## Exercise: comparing density, lattice parameter a and minimum optical phonon frequency across crystals of space group P6/mmm that contain ruthenium

We start from a table of 9 crystals of space group P6/mmm that contain ruthenium. The columns give the density, lattice parameter a and minimum optical phonon frequency, which were obtained from MACE-MPA-0 calculations run in MACE.

| crystal | density (g/cm³) | a (Å) | min. optical phonon at Γ (cm⁻¹) |
|---|---|---|---|
| LaRu3Si2 | 8.1 | 5.834 | 63.1 |
| SrEuAl6Ru4 | 6.1 | 5.741 | -56.9 |
| LaRu3As2 | 9.2 | 5.731 | 45.1 |
| GdRu3Si2 | 8.7 | 5.671 | 56.3 |
| LaEuAl6Ru4 | 6.6 | 5.645 | -30.6 |
| GaRu3Ge2 | 8.5 | 5.446 | -60.7 |
| ZrRu6Si6 | 7.7 | 5.343 | -174.5 |
| CoAgRu2 | 9.0 | 5.194 | -150.8 |
| LuRu5 | 11.3 | 5.182 | -58.0 |

Now compare lattice parameter a with minimum optical phonon frequency. On the whole, the crystals with a larger lattice parameter a are also the ones whose minimum optical phonon frequency is higher. Compare SrEuAl6Ru4 and GdRu3Si2. SrEuAl6Ru4 has the larger lattice parameter a, 5.741 Å against 5.671 Å. But its minimum optical phonon frequency, -56.9 cm⁻¹, is lower than the 56.3 cm⁻¹ of GdRu3Si2. Of all the crystals listed, LaRu3Si2 has the highest minimum optical phonon frequency, 63.1 cm⁻¹, while ZrRu6Si6 has the lowest, -174.5 cm⁻¹. The 3 crystals that contain lanthanum have a mean minimum optical phonon frequency of 25.9 cm⁻¹. For the others, the mean is -74.1 cm⁻¹. Look at SrEuAl6Ru4 next to LaRu3As2: a lattice parameter a of 5.741 Å against 5.731 Å is hardly a difference, but a minimum optical phonon frequency of -56.9 cm⁻¹ against 45.1 cm⁻¹ clearly is. Before going on, check the phonon frequencies for negative values. A negative value here means the frequency is imaginary, and that in turn means the structure is not stable in this form.